Here we look at 6 crystals that contain silicon. Their minimum direct gap and effective electron mass, as listed below, are results of calculations with PBE+U, performed in SIESTA. All structures had been relaxed beforehand, using r2SCAN. The mean atomic mass is included for comparison. It is fixed by the formula and is not a computed result.

| crystal | minimum direct gap (eV) | mean atomic mass (u) | electron mass (mₑ) |
|---|---|---|---|
| SnSiO4 (P-3m1) | 1.683 | 35.1 | 0.46 |
| TiSiO4 (P-3m1) | 3.658 | 23.3 | 1.40 |
| Mg2SiSnO6 (R3) | 3.727 | 29.1 | 0.38 |
| Mg2TiSiO6 (R3) | 3.887 | 22.1 | 2.27 |
| HfSiO4 (P-3m1) | 4.138 | 45.1 | 1.02 |
| Mg2SiGeO6 (R3) | 4.899 | 24.5 | 0.40 |

We find no clear connection between effective electron mass and minimum direct gap among these crystals. Of the crystals in the table, Mg2SiGeO6 has the largest minimum direct gap, 4.899 eV, and SnSiO4 has the smallest, 1.683 eV.